# Crystals that contain zinc: computed volume per atom and density

The following volume per atom and density of 9 crystals that contain zinc were calculated with the unnamed plane-wave code at the r2SCAN level. The mean atomic mass is not a calculated result but follows from the formula.

| crystal | structure | mean atomic mass (u) | volume per atom (Å³) | density (g/cm³) |
|---|---|---|---|---|
| KZnF3 | P4/mmm | 32.29 | 13.29 | 4.0 |
| KZnF3 | cubic perovskite | 32.29 | 13.25 | 4.0 |
| ZnO2 | Pa-3 | 32.46 | 9.64 | 5.6 |
| ZnS | P3m1 | 48.72 | 19.81 | 4.1 |
| Zn2SeS | R3m | 60.45 | 21.10 | 4.8 |
| RbZn | CsCl type | 75.42 | 41.30 | 3.0 |
| Zn2W | P6_3/mmc | 104.87 | 14.84 | 11.7 |
| RbZnI3 | cubic perovskite | 106.31 | 37.47 | 4.7 |
| CsZnI3 | cubic perovskite | 115.80 | 38.28 | 5.0 |

The volume per atom tends to follow the mean atomic mass: a higher mean atomic mass usually comes with a larger volume per atom. Zn2W and Zn2SeS go against this tendency: Zn2W has the higher mean atomic mass (104.87 u against 60.45 u), yet its volume per atom is smaller (14.84 Å³ against 21.10 Å³). The mean atomic mass barely separates Zn2W (104.87 u) from RbZnI3 (106.31 u). The volume per atom does: 14.84 Å³ against 37.47 Å³. Among these crystals, the largest volume per atom belongs to RbZn and the smallest volume per atom to ZnO2.